## The density and c-axis product of resistivity and mean free path of crystals that contain nitrogen

We have now completed PBEsol calculations in the unnamed code for 10 crystals that contain nitrogen, and the table below gives the resulting density and c-axis product of resistivity and mean free path for each of them.

| crystal | density (g/cm³) | c-axis product of resistivity and mean free path (×10⁻¹⁶ Ω m²) |
|---|---|---|
| ScVN2 (R-3m) | 5.4 | 17.2 |
| ZrTi2N3 (I4/mmm) | 6.2 | 15.5 |
| Ti2MoCN2 (I4mm) | 6.6 | 28.2 |
| Zr2Mo2CN (I-4m2) | 7.9 | 19.6 |
| Hf2AlN (R-3m) | 10.7 | 15.6 |
| Zr2Ta2CN (P3m1) | 10.8 | 21.4 |
| HfNbCN (P4/mmm) | 11.0 | 7.2 |
| VWCN (P3m1) | 11.5 | 34.8 |
| TaNbN2 (P4/mmm) | 11.9 | 5.1 |
| Ta2MoN3 (P-6m2) | 13.3 | 16.2 |

We see no clear relation between the density and the c-axis product of resistivity and mean free path in this table. Although the density of Zr2Ta2CN (10.8 g/cm³) is very close to that of HfNbCN (11.0 g/cm³), the two differ clearly in c-axis product of resistivity and mean free path, with 21.4 ×10⁻¹⁶ Ω m² against 7.2 ×10⁻¹⁶ Ω m².